## Densities of states near the Fermi level across crystals that contain palladium

Calculations with PBE in GPAW 26.7.0 supplied the densities of states near the Fermi level for the 14 crystals that contain palladium listed here. The crystal structures used here had previously been relaxed with r2SCAN. The mean atomic mass is included for reference. It depends only on the formula and not on any calculation.

<table>
<tr><th>crystal</th><th>DOS within 0.2 eV of the Fermi level (states/eV per atom)</th><th>mean atomic mass (u)</th></tr>
<tr><td>InPd2Bi (Pmn2_1)</td><td>0.44</td><td>134.2</td></tr>
<tr><td>AgAuPd4Sn4 (Pm)</td><td>0.35</td><td>120.5</td></tr>
<tr><td>PdPt3SiGe3 (Pm)</td><td>0.28</td><td>117.2</td></tr>
<tr><td>TlPd5As (P4/mmm)</td><td>0.16</td><td>115.9</td></tr>
<tr><td>InPd2Sb (Pmn2_1)</td><td>0.29</td><td>112.4</td></tr>
<tr><td>LaPd2As2 (I4/mmm)</td><td>0.33</td><td>100.3</td></tr>
<tr><td>BaPd2As2 (I4/mmm)</td><td>0.45</td><td>100.0</td></tr>
<tr><td>GaPd2 (P-62m)</td><td>0.46</td><td>94.2</td></tr>
<tr><td>SrPd2As2 (I4/mmm)</td><td>0.39</td><td>90.1</td></tr>
<tr><td>PdPtSi2 (Pmn2_1)</td><td>0.24</td><td>89.4</td></tr>
<tr><td>PdPtSi2 (Pmc2_1)</td><td>0.25</td><td>89.4</td></tr>
<tr><td>CaPd2As2 (I4/mmm)</td><td>0.38</td><td>80.6</td></tr>
<tr><td>Ti2TaPd3Si3 (Amm2)</td><td>0.49</td><td>75.6</td></tr>
<tr><td>CaPd2P2 (I4/mmm)</td><td>0.38</td><td>63.0</td></tr>
</table>

The mean atomic mass does not appear to follow the density of states near the Fermi level in any recognisable way here. For the 3 members of the table that contain platinum, the mean density of states near the Fermi level comes to 0.26 states/eV per atom. The other crystals reach a mean of 0.37 states/eV per atom.

Not every crystal in this list is known to be obtainable, and calculations of this sort cannot decide the question. A few exist only on paper.